Calculated band gaps for crystals that contain barium

Below you'll find the band gaps of 18 crystals that contain barium. Everything was calculated in FLEUR at the PBE level. All structures had already been relaxed with LDA before these calculations. The mean atomic mass is fixed by the formula alone and isn't an output of the calculations.

<table>
<tr><th>crystal</th><th>structure</th><th>band gap (eV)</th><th>mean atomic mass (u)</th></tr>
<tr><td>Ba2AgAuBi2</td><td>P-6m2</td><td>0.00</td><td>166.2</td></tr>
<tr><td>Ba2AgAuAs2</td><td>P-6m2</td><td>0.00</td><td>121.6</td></tr>
<tr><td>Ba2HfPbO6</td><td>P4/mmm</td><td>0.69</td><td>75.6</td></tr>
<tr><td>BaSrPb2O6</td><td>P4/mmm</td><td>0.00</td><td>73.5</td></tr>
<tr><td>BaSrHf2O6</td><td>Fm-3m</td><td>3.83</td><td>67.8</td></tr>
<tr><td>Ba2ZrHfO6</td><td>Fm-3m</td><td>3.48</td><td>64.0</td></tr>
<tr><td>Ba4ZrSnO8</td><td>C2/m</td><td>3.56</td><td>63.4</td></tr>
<tr><td>BaZr2PbO6</td><td>Pmm2</td><td>3.54</td><td>62.3</td></tr>
<tr><td>Ba2ZrSnO6</td><td>Fm-3m</td><td>4.41</td><td>58.1</td></tr>
<tr><td>Ba2TiO4</td><td>I4/mmm</td><td>1.82</td><td>55.2</td></tr>
<tr><td>BaFe2S4</td><td>I4/m</td><td>0.00</td><td>53.9</td></tr>
<tr><td>Ba2TiSnO6</td><td>Fm-3m</td><td>3.18</td><td>53.7</td></tr>
<tr><td>Ba2ScGaO4F2</td><td>I4/mmm</td><td>3.71</td><td>49.1</td></tr>
<tr><td>BaAl4</td><td>I4/mmm</td><td>0.00</td><td>49.1</td></tr>
<tr><td>BaScO2F</td><td>P4/mmm</td><td>3.26</td><td>46.7</td></tr>
<tr><td>BaTiO3</td><td>P4mm</td><td>1.91</td><td>46.6</td></tr>
<tr><td>BaTiO3</td><td>Amm2</td><td>2.10</td><td>46.6</td></tr>
<tr><td>BaCaZr2O6</td><td>Pm</td><td>3.17</td><td>45.6</td></tr>
</table>

There's no obvious trend connecting band gap with mean atomic mass in these data. Averaged over the 14 crystals that contain oxygen, band gap comes to 2.76 eV. For all the others it's 0.00 eV.

Keep in mind that PBE tends to give band gaps that are smaller than the measured values. Calculations like these don't tell us whether all of these crystals can actually be made. Some of them exist only on paper.